## Change in volume per atom and distance to the site's neighbours in point defects in crystals that contain sulfur, calculated values

The change in volume per atom and distance to the site's neighbours of 11 point defects in crystals that contain sulfur are given below. Each value is a calculated result. The calculations used PBEsol in GPAW.

| crystal | crystal structure | defect | change in volume (%) | mean distance to neighbours (Å) |
|---|---|---|---|---|
| CdHgTeS | R3m | Cl-doped, cell of 28 atoms | 0.135 | 2.906 |
| Na2Cu4S3 | C2/m | 16.7% As | 2.322 | 2.325 |
| Ti6SeS5 | P-6m2 | 20% Te | 6.350 | 2.742 |
| CsMo3S3 | P6_3/m | Sb-doped, cell of 28 atoms | 2.685 | 2.817 |
| PbSnS2 | R-3m | Se-doped, cell of 28 atoms | 0.914 | 2.969 |
| Ga2TeS2 | I4_1md | 25% Zn | -0.796 | 2.407 |
| Ge6TeSe2S3 | P3m1 | 16.7% Al | -1.426 | 2.688 |
| BaNa4S2I2 | P4/mmm | 25% Te | -0.835 | 3.620 |
| Ge3C2S2 | P3 | Sb-doped, cell of 28 atoms | 2.133 | 2.551 |
| CdZnS2 | P3m1 | Ag-doped, cell of 36 atoms | -0.784 | 2.452 |
| TaCu3S4 | P-43m | Ni-doped, cell of 32 atoms | -0.594 | 2.274 |

Of all crystals here, BaNa4S2I2 with 25% Te has the largest distance to the site's neighbours. Its value is 3.620 Å. The smallest distance to the site's neighbours is that of Ni-doped TaCu3S4, at 2.274 Å. There is no clear trend of the distance to the site's neighbours with the change in volume per atom in this table.